The table holds 7 films with (100) faces with their ionisation energy, minimum direct gap and electron affinity, all calculated with rVV10 using VASP 6.6.1. Before these runs, the structures were relaxed with r2SCAN.

```
crystal,crystal structure,film,ionisation energy (eV),minimum direct gap (eV),electron affinity (eV)
SrBrF(100),P4/nmm,4.2 Å,7.07,4.430,2.64
Ba2SnPbO6(100),I4/m,11.8 Å,6.05,0.330,5.81
Ag3PSe4(100),Pmn2_1,15.7 Å,5.39,0.870,4.61
Zn3TeSeS(100),Imm2,6.1 Å,5.32,1.354,3.97
Si3Sn(100),Pmn2_1,"8.1 Å, H-capped",4.82,1.182,3.64
AlGa2Sb3(100),Imm2,8.7 Å,4.72,0.723,4.10
YSc4N5(100),C2/m,18.6 Å,4.08,0.373,3.73
```

Ba2SnPbO6(100) has the largest electron affinity in the table (5.81 eV), and SrBrF(100) has the smallest electron affinity (2.64 eV). On the whole the electron affinity falls as the minimum direct gap rises, with some exceptions. Compare Ag3PSe4(100) and YSc4N5(100). The minimum direct gap of Ag3PSe4(100) is larger (0.870 eV against 0.373 eV), and still its electron affinity is larger (4.61 eV against 3.73 eV).